Comparing band gap, mean nearest-neighbour distance and ionisation energy across sheets that contain hafnium

The table lists the band gap, mean nearest-neighbour distance and ionisation energy of 18 sheets that contain hafnium. We calculate all values with r2SCAN+D3(BJ) in VASP.

```
crystal	form	band gap (eV)	mean nearest-neighbour distance (Å)	ionisation energy (eV)
Hf2Sn2Se5S3	single layer	1.22	2.6062	6.346
Hf3Se5S	2 layers	0.98	2.6050	5.941
Zr2Hf3S10	single layer	1.54	2.5427	6.730
HfSe2	2 layers	0.91	2.6639	5.881
ZrHfSe3S	single layer	0.87	2.6088	6.052
Hf2TiSe3S3	single layer	0.52	2.5245	5.955
ZrHfTiS6	2 layers	1.00	2.4657	6.535
Hf4Se3S5	single layer	1.24	2.5635	6.256
Hf2TeSe2S	single layer	0.42	2.6329	5.231
Hf4TiSnS12	single layer	0.86	2.5044	6.698
ZrHf4S10	2 layers	1.51	2.5361	6.695
HfPtS4	single layer	1.13	2.4376	6.365
HfSeS	5 layers	0.93	2.5766	6.069
Hf2TiSe6	single layer	0.37	2.6077	5.690
HfTeS	single layer	0.23	2.6452	5.062
ZrHf2Se2S4	single layer	1.24	2.5665	6.308
HfS2	2 layers	1.59	2.5359	6.685
HfS3	2 layers	1.45	2.3215	6.200
```

Crystals with a higher ionisation energy tend to have a larger band gap as well. Hf4TiSnS12 does not follow this trend. Its ionisation energy is higher than that of HfS3 (6.698 eV against 6.200 eV), but its band gap is smaller (0.86 eV against 1.45 eV). Averaged over the 4 crystals that contain titanium, the band gap is 0.69 eV. For the remaining crystals, the mean is 1.09 eV.